Calculated lattice parameter a, formation energy and density of crystals with the cubic Laves structure

In a series of UPET 0.3.1 calculations with PET-OMat-S, the lattice parameter a, formation energy and density were determined for 6 crystals with the cubic Laves structure, and the table summarizes the outcome.

```
crystal,a (Å),formation energy (eV/atom),density (g/cm³)
LuAl2,7.754,-0.4874,6.523
CaPt2,7.707,-0.9536,12.488
BeCu2,6.611,0.3508,6.258
Cu2Pt,6.779,-0.0499,13.736
NaPt2,7.580,-0.3519,12.601
InCu2,7.133,-0.0291,8.857
```

A general tendency emerges from the data, in that a smaller lattice parameter a is usually found in crystals with a higher formation energy. An exception to the trend appears when LuAl2 is compared with CaPt2. The formation energy of LuAl2, −0.4874 eV/atom, is higher than that of CaPt2, −0.9536 eV/atom, and still its lattice parameter a is larger, 7.754 Å against 7.707 Å.